Here we compare 7 crystals of three elements. We calculate their formation energy and mean nearest-neighbour distance with MACE-MPA-0, using MACE 0.3.16.

```json
[
  {"crystal": "ZrHfSe4", "structure": "Pc", "formation energy (eV/atom)": -1.19, "mean nearest-neighbour distance (Å)": 2.6772},
  {"crystal": "Al2Ni3Cu3", "structure": "R-3m", "formation energy (eV/atom)": -0.29, "mean nearest-neighbour distance (Å)": 2.4400},
  {"crystal": "LuTaO4", "structure": "I4_1/amd", "formation energy (eV/atom)": -3.34, "mean nearest-neighbour distance (Å)": 1.9246},
  {"crystal": "FeGePb", "structure": "P4_2/mcm", "formation energy (eV/atom)": 0.30, "mean nearest-neighbour distance (Å)": 2.7076},
  {"crystal": "ZrRuN2", "structure": "R-3m", "formation energy (eV/atom)": -0.62, "mean nearest-neighbour distance (Å)": 2.1940},
  {"crystal": "AgBiO2", "structure": "P6_3/mmc", "formation energy (eV/atom)": -0.91, "mean nearest-neighbour distance (Å)": 2.1709},
  {"crystal": "Cu2CN2", "structure": "I4/mmm", "formation energy (eV/atom)": 0.32, "mean nearest-neighbour distance (Å)": 1.5900}
]
```

Knowing the formation energy of a crystal in this table tells us little about its mean nearest-neighbour distance. Cu2CN2 has the highest formation energy in the table, 0.32 eV/atom, and LuTaO4 has the lowest formation energy, −3.34 eV/atom.